### Calculated electron affinity and band gap of films that contain zinc

This table covers 8 films that contain zinc. For each, it gives the electron affinity and band gap. We calculated them with optB88-vdW in SIESTA 5.4.2. A separate relaxation with PBEsol gave the crystal structures used here.

```
crystal             crystal structure                    film  electron affinity (eV)  band gap (eV)
MgZnHg3Te5(100)                  Imm2                   4.5 Å                   3.539           1.83
MgZnCdP2(11-20)                     –  8 Å, Cd at the surface                   4.044           0.41
BaZnSO(100)                      Cmcm                   5.9 Å                   2.112           2.25
MgZn2P2(11-20)                      –  8 Å, Zn at the surface                   3.692           1.01
Zn4CdTe2Se3(11-20)                R3m                   8.3 Å                   3.663           1.87
ZnSiN2(11-20)                     R3m                   6.1 Å                   4.180           1.57
ZnSnSb2(110)                    I-42d                   4.4 Å                   4.303           0.53
MgZnPI(11-20)                    P3m1                   8.5 Å                   3.897           1.73
```

There is an inverse trend between the band gap and the electron affinity. Crystals with a larger band gap mostly show a smaller electron affinity. Zn4CdTe2Se3(11-20) and MgZnHg3Te5(100) break the pattern. The band gap is 1.87 eV for Zn4CdTe2Se3(11-20) and 1.83 eV for MgZnHg3Te5(100). The electron affinity is 3.663 eV for Zn4CdTe2Se3(11-20) and 3.539 eV for MgZnHg3Te5(100), so that of Zn4CdTe2Se3(11-20) is larger. The smallest electron affinity belongs to BaZnSO(100) (2.112 eV). The largest belongs to ZnSnSb2(110) (4.303 eV).